How point defects in crystals that contain iodine compare in defect formation energy and maximum gap near the Fermi level

The table below lists the defect formation energy and maximum gap near the Fermi level of 7 point defects in crystals that contain iodine, all calculated with PBE in CP2K 2026.2.

\begin{tabular}{lrrrr}
\hline
crystal & crystal structure & defect & defect formation energy (eV) & max. gap near the Fermi level (eV) \\
\hline
CdHgAsI & R3m & I-on-Hg antisite, cell of 28 atoms & -0.2 & 0.203 \\
AgI & I-4m2 & Ag vacancy, +3\% biaxial strain in the (001) plane, cell of 31 atoms & 0.6 & 1.468 \\
Cs2HgPdI6 & I4/mmm & Hg-on-Pd antisite, cell of 40 atoms & 0.1 & 0.286 \\
K2MnPI & Ima2 & K interstitial, cell of 31 atoms & 0.1 & 0.201 \\
Ag3IBr2 & P-3m1 & I vacancy, cell of 23 atoms & 2.4 & 0.512 \\
TlI & rock salt & Tl vacancy, cell of 31 atoms & 0.2 & 2.175 \\
CsI & CsCl type & Cu interstitial, cell of 33 atoms & 3.1 & 2.091 \\
\hline
\end{tabular}

Look down the table and a trend appears: crystals whose maximum gap near the Fermi level is larger usually have a defect formation energy that is higher. Not every crystal fits. The Tl vacancy in TlI has a maximum gap near the Fermi level of 2.175 eV and the I vacancy in Ag3IBr2 one of 0.512 eV, so the maximum gap near the Fermi level of the Tl vacancy in TlI is larger. Yet the defect formation energy of the Tl vacancy in TlI is lower: 0.2 eV against 2.4 eV. The Tl vacancy in TlI has the largest maximum gap near the Fermi level in the table, at 2.175 eV, and the K interstitial in K2MnPI the smallest, at 0.201 eV. These are neutral defects, and any atom added or removed is exchanged with its pure element.